## Molybdenum vacancies: outward shift of the neighbours, maximum shift of a host atom and defect formation energy

Here are 11 molybdenum vacancies, with their outward shift of the neighbours, maximum shift of a host atom and defect formation energy as calculated with SevenNet-0+D3(BJ) using SevenNet.

```
crystal    crystal structure                                               defect  mean outward shift of neighbours (Å)  max. shift of a host atom (Å)  defect formation energy (eV)
Mo4SeS7                   Pm           Mo vacancy (site 2 of 4), cell of 23 atoms                                 0.008                           0.56                         5.777
WMoSeS3                 P3m1                         Mo vacancy, cell of 23 atoms                                −0.032                           0.08                         5.722
MoS2                P6_3/mmc                         Mo vacancy, cell of 23 atoms                                −0.045                           0.06                         2.804
WMoS4                  P-6m2                         Mo vacancy, cell of 23 atoms                                −0.057                           0.06                         5.881
WMoTe2S2                P3m1                         Mo vacancy, cell of 23 atoms                                −0.077                           0.09                         2.933
WMo2Se3S3                 Cm  Mo vacancy (next to 2 S and 4 Se), cell of 26 atoms                                −0.096                           0.21                         3.870
WMoSe2S2                P3m1                         Mo vacancy, cell of 23 atoms                                −0.101                           0.14                         4.505
MoSe2               P6_3/mmc                         Mo vacancy, cell of 23 atoms                                −0.112                           0.12                         3.707
MoSeS                  P-6m2          Mo vacancy (next to 6 Se), cell of 23 atoms                                −0.117                           0.12                         3.763
WMoSe4                 P-6m2                         Mo vacancy, cell of 23 atoms                                −0.117                           0.12                         3.703
Mo4Se3S5                P3m1           Mo vacancy (site 2 of 4), cell of 35 atoms                                −0.120                           0.12                         3.614
```

In this table, maximum shift of a host atom and defect formation energy show no clear relation to each other.